Crystals of space group P4/mmm, volume per atom and density from calculation

The volume per atom and density of 18 crystals of space group P4/mmm were calculated with LDA in SIESTA 5.4.2 and are tabulated below. The mean atomic mass follows directly from the composition and is not a result of the calculations.

| crystal | volume per atom (Å³) | mean atomic mass (u) | density (g/cm³) |
|---|---|---|---|
| SrCaZr2O6 | 13.62 | 41 | 4.952 |
| SrCuO2 | 12.63 | 46 | 6.022 |
| Al6Ni5Rh | 11.65 | 47 | 6.631 |
| NbMoSi4 | 13.66 | 50 | 6.104 |
| V13Ni3 | 12.11 | 52 | 7.185 |
| CaNb2PbO6 | 12.63 | 53 | 6.956 |
| Al2CoAg | 13.22 | 55 | 6.935 |
| Al5CuWMo | 14.09 | 60 | 7.045 |
| YScCu2 | 17.37 | 65 | 6.237 |
| AlAg | 15.72 | 67 | 7.123 |
| ZrNbPb2O6 | 13.47 | 69 | 8.561 |
| MgPbS2 | 22.09 | 74 | 5.555 |
| InAgO | 16.38 | 80 | 8.067 |
| Al2RhIr | 13.00 | 87 | 11.148 |
| BaSn2PbSe6 | 28.78 | 106 | 6.092 |
| WMo5 | 15.22 | 111 | 12.068 |
| TaCo2Ir | 12.38 | 123 | 16.467 |
| TaRh | 15.04 | 142 | 15.672 |

In most cases the density is higher where the mean atomic mass is higher. BaSn2PbSe6 departs from this: its mean atomic mass is higher than that of V13Ni3 (106 u against 52 u), yet its density is lower (6.092 g/cm³ against 7.185 g/cm³). That BaSn2PbSe6 is less dense than V13Ni3 while having heavier atoms follows from its volume per atom, 28.78 Å³ against 12.11 Å³. The tendency likewise fails for MgPbS2 and CaNb2PbO6, since MgPbS2 combines the higher mean atomic mass, 74 u against 53 u, with a lower density, 5.555 g/cm³ against 6.956 g/cm³. MgPbS2 is less dense than CaNb2PbO6 despite its heavier atoms, because they take up more room, with a volume per atom of 22.09 Å³ against 12.63 Å³. TaCo2Ir has the highest density in the table, at 16.467 g/cm³, and SrCaZr2O6 the lowest, at 4.952 g/cm³.